The following table gives the lattice parameter a, band gap and density of 6 crystals of space group Fmmm that contain germanium, as calculated in VASP with r2SCAN. Unlike the other columns, the mean atomic mass comes from the formula alone, not from the calculations.

```
crystal        a (Å)  band gap (eV)  mean atomic mass (u)  density (g/cm³)
SiGeO4          5.39            4.8                 27.45             2.36
ZrSi4GeSn2O16   5.83            3.2                 32.07             5.43
HfSiGe2Sn4O16   6.15            2.1                 45.11             6.87
Ti4Si3Ge        7.29            0.0                 43.54             4.87
GeSn            5.44            0.0                 95.67             6.80
Pt6Si2Ge        5.60            0.0                144.36            15.12
```

The band gap and the mean atomic mass mostly move in opposite directions. A crystal with a larger band gap usually has a lower mean atomic mass. Compare HfSiGe2Sn4O16 and Ti4Si3Ge: the band gap is larger for HfSiGe2Sn4O16 (2.1 eV as opposed to 0.0 eV), yet the mean atomic mass of HfSiGe2Sn4O16 is higher, at 45.11 u against 43.54 u. Of the crystals in the table, 3 contain oxygen. Their mean band gap is 3.4 eV, while the remaining crystals average 0.0 eV.